**Calculated minimum direct gap, volume per atom and density of crystals of three elements**

We look at 14 crystals of three elements. The table gives their minimum direct gap, volume per atom and density. The values were calculated in ABINIT with PBEsol.

| crystal | minimum direct gap (eV) | volume per atom (Å³) | density (g/cm³) |
|---|---|---|---|
| MgGeO3 (Pnma) | 3.11 | 9.25 | 5.204 |
| Li3SbO4 (Pmn2_1) | 2.80 | 11.37 | 3.773 |
| GaAlAs2 (R3m) | 0.91 | 22.79 | 4.490 |
| CsGaO2 (Fd-3m) | 3.07 | 18.50 | 5.265 |
| Tl2MoO6 (P-31m) | 1.15 | 12.78 | 8.675 |
| YAlO3 (P6_3/mmc) | 3.97 | 11.65 | 4.673 |
| InTlTe2 (I4/mcm) | 0.40 | 31.52 | 7.565 |
| TiSi3O8 (Cmmm) | 1.71 | 8.44 | 4.266 |
| LiCoO2 (R-3m) | 0.91 | 7.87 | 5.162 |
| Zn2Al2O5 (P6_3/mmc) | 2.05 | 10.22 | 4.777 |
| Ga2HgTe4 (I-4) | 0.71 | 31.37 | 6.431 |
| Al2CS (R3m) | 1.67 | 15.38 | 2.647 |
| Al2GaSb3 (I-4m2) | 0.69 | 29.00 | 4.666 |
| CsGeBr3 (cubic perovskite) | 0.38 | 33.20 | 4.454 |

The volume per atom and the minimum direct gap mostly move in opposite ways. A crystal with a larger volume per atom usually has a smaller minimum direct gap. The trend fails for CsGaO2 and LiCoO2. Their volume per atom values are 18.50 Å³ and 7.87 Å³. Their minimum direct gap values are 3.07 eV and 0.91 eV. The minimum direct gap of CsGaO2 is larger, although its volume per atom is larger.